Listed below are the work function and mean nearest-neighbour distance of 12 films that contain platinum, as calculated with optB88-vdW using SIESTA.

```
crystal          crystal structure                     film  work function (eV)  mean nearest-neighbour distance (Å)
La2AuPt(010)                  Amm2                    3.9 Å                 1.8                                 2.89
InPt2Sn(10-10)                   –   7 Å, In at the surface                 3.9                                 2.73
Pt2SnPb(10-10)                   –   7 Å, Pb at the surface                 4.0                                 2.76
PtSn(10-10)                      –   7 Å, Sn at the surface                 4.3                                 2.73
Ag2Pt4Mo3(001)                   –  12 Å, Ag at the surface                 4.6                                 2.73
Ni2PdPtSi4(010)                  –  12 Å, Pt at the surface                 4.7                                 2.35
Pt2GeSn(10-10)                   –   7 Å, Ge at the surface                 4.7                                 2.64
Ni2Pt4Mo3(001)                   –  12 Å, Ni at the surface                 4.9                                 2.64
HgPt3(111)              Cu3Au type                    9.3 Å                 5.0                                 2.82
Pd2Pt4Mo3(001)                   –  12 Å, Pd at the surface                 5.1                                 2.74
NiPtRu2(110)                  Pmmm                    4.3 Å                 5.4                                 2.55
Pt2Mo(001)                       –  12 Å, Pt at the surface                 5.5                                 2.74
```

The work function ranges from 1.8 eV for La2AuPt(010) to 5.5 eV for Pt2Mo(001). The mean nearest-neighbour distance does not follow the work function in any clear way for these crystals.